### Calculated elastic constant C13 and mean nearest-neighbour distance for crystals that contain niobium

The values in the following table are the elastic constant C13 and mean nearest-neighbour distance of 8 crystals that contain niobium. I obtained them from PBEsol calculations carried out in Quantum ESPRESSO.

| crystal | structure | C13 (GPa) | mean nearest-neighbour distance (Å) |
|---|---|---|---|
| NbSi2C3 | P3m1 | 104.5 | 1.93 |
| NaLiTaNbO6 | R3 | 64.8 | 1.97 |
| TiNbN2 | P-6m2 | 117.0 | 2.14 |
| Rb2TaNbO6 | P4/mmm | 84.5 | 2.17 |
| HfNbC | R3m | 112.7 | 2.20 |
| Nb2SiAs | P6_3/mmc | 134.9 | 2.53 |
| NbAs | NiAs type | 148.5 | 2.62 |
| NbPd3 | I4/mmm | 178.0 | 2.74 |

I see a general tendency for the elastic constant C13 to be higher in crystals whose mean nearest-neighbour distance is larger. The elastic constant C13 of NaLiTaNbO6 is lower than that of NbSi2C3 (64.8 GPa against 104.5 GPa), even though NaLiTaNbO6 has the larger mean nearest-neighbour distance (1.97 Å against 1.93 Å).